Calculated minimum direct gap and ionisation energy for films that contain silicon

The table below lists the minimum direct gap and ionisation energy of 7 films that contain silicon, which I calculated with TPSS in VASP. The crystal structures had been relaxed with PBEsol before these calculations.

| crystal | crystal structure | film | minimum direct gap (eV) | ionisation energy (eV) |
|---|---|---|---|---|
| SiO2(0001) | P3_221 | 9.1 Å | 4.02 | 8.4 |
| Si3N4(0001) | P6_3/m | 7.3 Å | 2.06 | 5.8 |
| Si3Cl(0001) | – | 10 Å, H-capped, Cl at the surface | 1.40 | 5.6 |
| MgSiN2(100) | Pna2_1 | 13.2 Å | 2.49 | 4.8 |
| Si3H(0001) | – | 10 Å, H-capped, H at the surface | 1.64 | 4.7 |
| SiSn(0001) | P6_3/mmc | 20.7 Å, H-capped | 0.46 | 4.6 |
| SiGe3(10-10) | P6_3mc | 13.7 Å, H-capped | 0.69 | 4.4 |

The minimum direct gap ranged from 0.46 eV for SiSn(0001) up to 4.02 eV for SiO2(0001). Crystals with a higher ionisation energy mostly had a larger minimum direct gap as well. One exception was Si3N4(0001): its ionisation energy was higher than that of MgSiN2(100) (5.8 eV against 4.8 eV), yet its minimum direct gap was smaller (2.06 eV against 2.49 eV).